This section reports the formation energies of 10 crystals of space group Immm. The values were calculated with VASP 6.6.1, using r2SCAN. The mean atomic mass in the table is not a calculated result but follows from the chemical formula.

| crystal | formation energy (eV/atom) | mean atomic mass (u) |
|---|---|---|
| Ag3H2S | 0.20 | 60 |
| Ta2AlGe | -0.15 | 115 |
| TiGe2 | -0.23 | 64 |
| CoNi2Si6 | -0.42 | 38 |
| BaSrCu6O8 | -1.34 | 46 |
| Ir3SiO8 | -1.35 | 61 |
| W3SiO8 | -2.18 | 59 |
| HfSn3O8 | -2.38 | 55 |
| Mg3Zn2O5 | -2.45 | 28 |
| TiNb3O8 | -2.95 | 38 |

A broad positive relation between formation energy and mean atomic mass is observed: a higher formation energy mostly goes with a higher mean atomic mass. A counterexample is CoNi2Si6, whose formation energy (-0.42 eV/atom) is higher than that of W3SiO8 (-2.18 eV/atom) but whose mean atomic mass (38 u) is lower than the value for W3SiO8 (59 u). The mean formation energy is -2.11 eV/atom among the 6 crystals that contain oxygen and -0.15 eV/atom among those that do not. Of the crystals listed, Ag3H2S has the highest formation energy, 0.20 eV/atom, and TiNb3O8 has the lowest formation energy, -2.95 eV/atom.